# Computed effective electron mass, minimum direct gap and effective hole mass for a set of crystals that contain gallium

For 10 crystals that contain gallium, the effective electron mass, minimum direct gap and effective hole mass were determined by calculation. The method was LDA and the code was CP2K. The calculations employ structures relaxed in advance with r2SCAN. The column for mean atomic mass is taken from the formula and is not a result of the calculations.

```
crystal      structure  electron mass (mₑ)  minimum direct gap (eV)  hole mass (mₑ)  mean atomic mass (u)
GaIn5P6          P-4m2                0.04                      0.4            0.09                 69.14
GaInP2           P-4m2                0.06                      0.7            0.13                 61.62
GaAl3As4            Cc                0.09                      1.2            0.18                 56.29
Zn3GaInO6          R3m                0.11                      0.4            0.51                 43.33
ScGa2In3N6        C2/m                0.14                      1.4            0.59                 51.08
ScGaIn2N4           Pm                0.16                      1.0            0.39                 50.04
AlGa5N6             R3                0.20                      2.2            0.47                 38.30
AlGaIn2O6           Cm                0.21                      1.4            3.07                 42.23
Al5GaN6           P31m                0.30                      3.9            0.68                 24.06
Sc3Al3Ga2N8         Cm                0.69                      1.5            0.48                 29.21
```

Across the table, the effective hole mass spans from 0.09 mₑ in GaIn5P6 up to 3.07 mₑ in AlGaIn2O6. On the whole, the data show a positive tendency, with a larger effective electron mass mostly found alongside a larger effective hole mass. Comparing Zn3GaInO6 with ScGaIn2N4 illustrates a departure from the trend. With an effective hole mass of 0.51 mₑ against 0.39 mₑ, Zn3GaInO6 might be expected to follow the pattern, yet its effective electron mass of 0.11 mₑ is smaller than the 0.16 mₑ found for ScGaIn2N4.